## Electron affinity and band gap of sheets that contain tellurium

The table contains 19 sheets that contain tellurium. For each crystal it shows the electron affinity and band gap, calculated with HSE06@PBE in GPAW. The crystal structures were relaxed beforehand with a different method, r2SCAN+D3(BJ).

| crystal | form | electron affinity (eV) | band gap (eV) |
|---|---|---|---|
| Bi2Sb2Te5Se | 3 layers | 4.421 | 0.61 |
| Bi2TeSe2 | turned 180°, Se over Se | 4.553 | 1.48 |
| Mo2TeS3 | single layer | 3.573 | 2.00 |
| AlTe | 2 layers | 2.974 | 2.33 |
| Bi2Te3 | 2 layers | 4.279 | 0.98 |
| W2TeSe3 | 2 layers | 3.617 | 1.67 |
| Bi2Te2S | single layer | 4.298 | 1.42 |
| CdMoTeO6 | 2 layers | 4.290 | 4.57 |
| WTeSe | 4 layers | 3.144 | 1.16 |
| Hg4TeSO8 | single layer | 4.253 | 3.72 |
| MoTe4Br | 2 layers | 3.750 | 1.40 |
| InTe | single layer | 3.582 | 2.18 |
| AsPTe3 | 3 layers | 4.017 | 0.65 |
| CdPbTe2 | single layer | 4.314 | 1.64 |
| As2Te3 | 2 layers | 4.029 | 0.89 |
| GaTeCl | 2 layers | 3.922 | 3.08 |
| Sn4TeSe4S3 | single layer | 5.059 | 1.34 |
| WMoTe2S2 | 3 layers | 3.574 | 1.48 |
| MoTeSe | 4 layers | 4.078 | 0.97 |

In this table, the band gap and the electron affinity show no clear relation. Of all crystals in the table, Sn4TeSe4S3 has the largest electron affinity and AlTe the smallest.